Results for crystals of space group P4/mmm: Fermi velocities

The table lists the Fermi velocities of 18 crystals of space group P4/mmm, calculated with PBEsol in FLEUR MaX-R8.1. The crystal structures had been relaxed with r2SCAN before these calculations. The mean atomic mass column followed directly from each formula and was not calculated.

```
crystal,mean atomic mass (u),mean Fermi velocity (×10⁵ m/s)
HfTiN2,63.59,7.53
TaNbRu2,119.00,4.03
ZnAgH2,43.82,11.30
TeSe3,91.13,12.28
ZnAgRe2,136.42,5.34
TaNbB2,73.87,5.50
La2CuAg,112.31,3.63
ZrVN2,42.55,4.16
TiAlRh2,70.17,3.08
TiAlCo2,48.18,2.78
InAg2Au,131.88,12.07
GaSnTe2,110.91,5.68
TiAl,37.42,3.59
TaAlCu2,83.76,5.92
ZnCdTe2,108.25,5.12
Al3Cu,36.12,10.29
InSnTe2,122.18,5.85
AlSnTe2,100.22,5.93
```

The Fermi velocity was highest for TeSe3, with 12.28 ×10⁵ m/s, and lowest for TiAlCo2, with 2.78 ×10⁵ m/s. The mean atomic mass and the Fermi velocity showed no evident connection across these crystals. Down one group of the periodic table, the Fermi velocity changed without a steady trend: AlSnTe2 5.93 ×10⁵ m/s, GaSnTe2 5.68 ×10⁵ m/s, InSnTe2 5.85 ×10⁵ m/s.